We list 8 crystals of four elements in the table below. Each row shows the static permittivity and Debye temperature of one crystal. These values were computed with PBEsol in VASP.

| crystal | structure | static relative permittivity | elastic Debye temperature (K) |
|---|---|---|---|
| SiGe2SnO8 | Cmmm | 14.71 | 723.0 |
| RbKMg2F6 | Fm-3m | 6.57 | 503.8 |
| Y2InCu3O6 | C2/m | 10.64 | 335.9 |
| Mg2AlAgS4 | I-42m | 7.39 | 306.9 |
| AlGaCdS4 | I-4 | 8.85 | 296.0 |
| LiCSN | R3m | 4.08 | 233.0 |
| Mg4Te2SeS | Pm | 7.97 | 216.4 |
| ScCdPS | R3m | 11.75 | 206.7 |

No crystal in the table has a static permittivity above that of SiGe2SnO8, which is 14.71. None has a static permittivity below that of LiCSN, which is 4.08. Sorting these crystals by static permittivity gives no clear pattern in the Debye temperature.